### Calculated Fermi velocity and volume per atom of crystals of two elements

Listed below are the Fermi velocity and volume per atom of 12 crystals of two elements, as calculated with MS2 using VASP 6.6.1. Unlike the other columns, the mean atomic mass is not obtained from the calculations but from the formula of each crystal.

| crystal | structure | mean Fermi velocity (×10⁵ m/s) | mean atomic mass (u) | volume per atom (Å³) |
|---|---|---|---|---|
| TaO | rock salt | 8.20 | 98.47 | 11.06 |
| Ga2Pt | antifluorite | 10.86 | 111.51 | 17.11 |
| MoC | WC type | 5.63 | 53.98 | 10.31 |
| Ti3Sn | Cu3Au type | 1.91 | 65.58 | 17.66 |
| TaP | rock salt | 7.47 | 105.96 | 15.88 |
| ScH2 | fluorite | 5.97 | 15.66 | 9.01 |
| Ca2N | R-3m | 4.69 | 31.39 | 24.22 |
| AlPt | CsCl type | 10.16 | 111.03 | 14.27 |
| HfN | wurtzite | 4.27 | 96.25 | 14.44 |
| BeAu | CsCl type | 13.34 | 102.99 | 12.49 |
| AlAu2 | I4/mmm | 11.57 | 140.31 | 16.04 |
| LaSe | rock salt | 7.12 | 108.94 | 27.87 |

With 13.34 ×10⁵ m/s, BeAu has the highest Fermi velocity of all crystals in the table, whereas the Fermi velocity of Ti3Sn is lowest, at 1.91 ×10⁵ m/s. Where the mean atomic mass is higher, the Fermi velocity is mostly higher too. One deviation from the trend is found when Ti3Sn is compared with ScH2: with a higher mean atomic mass (65.58 u against 15.66 u), Ti3Sn nevertheless has a Fermi velocity that is lower (1.91 ×10⁵ m/s against 5.97 ×10⁵ m/s).